# Computed mean nearest-neighbour distance and density for selected crystals that contain tungsten

The values in the table were not taken from experiment but calculated with PBE in CP2K: they gave the mean nearest-neighbour distance and density of 14 crystals that contain tungsten. Only the mean atomic mass was independent of the calculations, being fixed by the formula of each crystal.

| crystal | structure | mean nearest-neighbour distance (Å) | mean atomic mass (u) | density (g/cm³) |
|---|---|---|---|---|
| CrWMoO9 | P2/m | 1.86 | 40 | 4.540 |
| K2ZrWO6 | P4/mmm | 2.14 | 45 | 5.516 |
| LiWO3 | cubic perovskite | 2.10 | 48 | 6.828 |
| NbWSi3Ge | Amm2 | 2.67 | 72 | 8.166 |
| WSiC2 | P6_3mc | 1.94 | 59 | 8.374 |
| TaNbW2O8 | Cmm2 | 2.00 | 64 | 9.148 |
| VWGe4 | F222 | 2.60 | 88 | 9.363 |
| W3Si5Ge | Fmm2 | 2.61 | 85 | 10.129 |
| ZrHfW2Si2 | P-62m | 2.63 | 116 | 11.463 |
| VW4C5 | P-6m2 | 2.18 | 85 | 13.751 |
| Ru3W | R-3m | 2.66 | 122 | 13.835 |
| NbW2 | Fmmm | 2.74 | 154 | 15.286 |
| TaW5N6 | C2/m | 2.18 | 99 | 16.067 |
| CuW3 | P2/m | 2.65 | 154 | 16.765 |

- Reading down the column, we found the highest density for CuW3 (16.765 g/cm³) and the lowest density for CrWMoO9 (4.540 g/cm³).
- When the crystals were compared by mean atomic mass and by density, a higher mean atomic mass was mostly matched by a higher density.
- For Ru3W compared with TaW5N6, the tendency was reversed. The mean atomic mass was 122 u against 99 u, while the density was 13.835 g/cm³ against 16.067 g/cm³, so Ru3W had the higher mean atomic mass and still the lower density.
- Despite having the heavier atoms, Ru3W was the less dense crystal. Its volume per atom was 14.61 Å³, while that of TaW5N6 was 10.20 Å³. Density is the mean atomic mass divided by the volume per atom, and here the volume ratio exceeded the mass ratio.
- For the 4 entries that contain oxygen, the mean density came to 6.508 g/cm³, whereas the other entries gave 12.320 g/cm³.